The table lists volume per atom and bulk modulus for 14 crystals of three elements, calculated with PBE in Quantum ESPRESSO.

```
crystal          structure  volume per atom (Å³)  bulk modulus (GPa)
BaTiO3    cubic perovskite                13.061              163.29
Mg3ZnSe4             P-43m                26.063               47.27
TaCuO3                R-3c                11.299              208.41
Al3BAs4              P-43m                20.967               77.10
ScTaO4                Cmmm                12.091              187.61
YSc2N3                Immm                12.604              181.25
Sc4SN3               Pm-3m                13.036              162.90
LaGaO3    cubic perovskite                11.961              177.37
GaIn2N3               P3m1                14.655              132.57
Hg3SeS2               P3m1                28.204               46.70
La4P3S               Pm-3m                27.098               76.04
Ga4BiSb3             P-4m2                30.813               39.91
NbPbO3    cubic perovskite                13.628              178.08
CaPbO2                Pmma                16.784               43.81
```

The data show a tendency for volume per atom to decrease as bulk modulus increases: entries with a higher bulk modulus mostly have a smaller volume per atom. The tendency does not hold for La4P3S compared with CaPbO2. With bulk modulus values of 76.04 GPa and 43.81 GPa, their volumes per atom are 27.098 Å³ and 16.784 Å³, so the volume per atom of La4P3S is larger.